Computed values: formation energy, Young's modulus, bulk modulus and volume per atom of crystals that contain niobium

Calculations with SevenNet-l3i5 in SevenNet gave the formation energy, Young's modulus, bulk modulus and volume per atom of 12 crystals that contain niobium. These values are collected in the table. The calculations cover crystals that may not all be makeable. Some exist only on paper.

| crystal | structure | formation energy (eV/atom) | Young's modulus (GPa) | bulk modulus (GPa) | volume per atom (Å³) |
|---|---|---|---|---|---|
| TaNbW2Mo2 | Aem2 | -0.1104 | 158.45 | 253 | 16.74 |
| Zr2Nb2ReW | C2/m | -0.1715 | 120.08 | 193 | 19.32 |
| NbVMoSi6 | P2 | -0.4826 | 173.29 | 186 | 13.74 |
| HfTi2NbSi8 | Amm2 | -0.5647 | 182.27 | 149 | 15.04 |
| NbCo2NiSi2 | Pmn2_1 | -0.5947 | 187.42 | 210 | 12.34 |
| LiNbH3O | P-1 | -0.6306 | 61.46 | 60 | 10.53 |
| TaNb2P3 | Amm2 | -1.0071 | 307.92 | 192 | 16.04 |
| TiNb5N6 | P-3m1 | -1.0516 | 195.04 | 280 | 10.83 |
| Nb3SnPb2O9 | P4/mmm | -1.8855 | 150.85 | 169 | 13.89 |
| Sr2NbPO6 | P4/mmm | -2.3269 | 192.83 | 151 | 12.56 |
| ZrNb3O8 | Cmmm | -2.5021 | 147.77 | 245 | 10.84 |
| Sr3MgNb2O9 | P-3m1 | -2.8623 | 166.98 | 133 | 13.37 |

In Young's modulus, TaNb2P3 leads the table with 307.92 GPa. LiNbH3O comes last with 61.46 GPa. No clear trend links the bulk modulus to the Young's modulus in these crystals. With 195.04 GPa and 192.83 GPa, the Young's modulus of TiNb5N6 and Sr2NbPO6 is nearly the same. The bulk modulus of TiNb5N6 is 280 GPa, that of Sr2NbPO6 is 151 GPa.